# Crystals that contain phosphorus: calculated band gap and c/a ratio

This table collects our r2SCAN results for the band gap and c/a ratio of 7 crystals that contain phosphorus. We run all calculations in the unnamed plane-wave code.

```
crystal                band gap (eV)    c/a
ZnSiP2 (chalcopyrite)            1.6  1.946
BP (wurtzite)                    1.2  1.660
K3P (P6_3/mmc)                   0.6  1.768
Ba3P2 (P-3m1)                    0.6  1.273
NbP (I4_1md)                     0.0  3.428
ZnGeP2 (chalcopyrite)            1.4  1.970
ZnSnP2 (chalcopyrite)            1.2  2.004
```

For these crystals, the c/a ratio tells us little about the band gap: the two show no clear relation. Going down the group in the series ZnSiP2 1.946, ZnGeP2 1.970, ZnSnP2 2.004, the c/a ratio increases at every step. Ba3P2 gives the smallest c/a ratio we find in this table, 1.273, while NbP gives the largest c/a ratio, 3.428.